We calculate the density of states near the Fermi level and work function of 9 films with (100) faces with PBEsol, using SIESTA 5.4.2, and collect the values in the table below. Before these calculations, we relax all crystal structures with LDA.

```
crystal        crystal structure    film  DOS within 0.2 eV of the Fermi level (states/eV per atom)  work function (eV)
NiGe(100)                   Pnma   7.9 Å                                                       0.56                 4.5
InAu3(100)                  Pmmn   9.4 Å                                                       0.38                 4.8
NaZn2Ga2(100)             I4/mmm   4.0 Å                                                       0.42                 3.5
NiSi(100)                   Pnma   5.0 Å                                                       0.72                 4.8
Cu3Pt(100)                  P2/m   8.4 Å                                                       0.47                 4.8
Al4CuRh(100)                I422  11.9 Å                                                       0.45                 4.1
Nb2W2Mo(100)                C2/m  19.4 Å                                                       0.58                 3.3
LuNi2B2C(100)             I4/mmm   3.4 Å                                                       0.51                 4.3
Co3Pd4(100)                 C2/m   5.2 Å                                                       1.21                 4.7
```

Across these crystals, knowing the work function tells little about the density of states near the Fermi level.